Below are 18 crystals that contain carbon. For each one, the table gives effective hole mass and formation energy. The values come from PBEsol calculations in VASP.

| crystal | structure | hole mass (mₑ) | formation energy (eV/atom) |
|---|---|---|---|
| CaH2CS3Cl | C2/m | 1.08 | -0.6651 |
| CaP2C | R-3m | 0.21 | 0.0308 |
| BaCSIN | P2_1/m | 0.93 | -0.9439 |
| GeSnC14 | P-4m2 | 0.37 | 1.0330 |
| Cs4CuIrC4 | P-3m1 | 0.60 | 0.2079 |
| ZnCdC2O6 | R32 | 2.06 | -1.4567 |
| Ge4SnC | P2_1 | 0.16 | 0.2933 |
| Si7SnC8 | R3m | 0.61 | -0.0661 |
| Cs3RbCuIrC4 | P3m1 | 0.59 | 0.2201 |
| LiCO2 | P2_1/c | 1.76 | -1.6734 |
| Cd4CCl4 | I4/mmm | 1.26 | -0.3072 |
| GeAs2CO | Cc | 0.45 | 0.0336 |
| ZnP2C | I-42d | 0.34 | 0.5626 |
| SnCO4 | C2 | 2.60 | -1.1496 |
| B2SeC | I-42d | 0.35 | 0.0420 |
| ZrSi2C3 | P6_3mc | 0.29 | -0.0378 |
| Ge7C5 | R3 | 0.29 | 0.5374 |
| Na4Zn4SiSe2C | I4mm | 1.35 | -0.1787 |

Crystals with a larger effective hole mass mostly have a lower formation energy. The tendency does not hold for GeSnC14 and CaP2C. The effective hole mass is 0.37 mₑ for GeSnC14 and 0.21 mₑ for CaP2C. The formation energy is 1.0330 eV/atom for GeSnC14 and 0.0308 eV/atom for CaP2C, so higher for GeSnC14. Consider the 4 crystals that contain oxygen. On average their effective hole mass is 1.72 mₑ. The remaining crystals average 0.60 mₑ. SnCO4 has the largest effective hole mass, at 2.60 mₑ. Ge4SnC has the smallest, at 0.16 mₑ.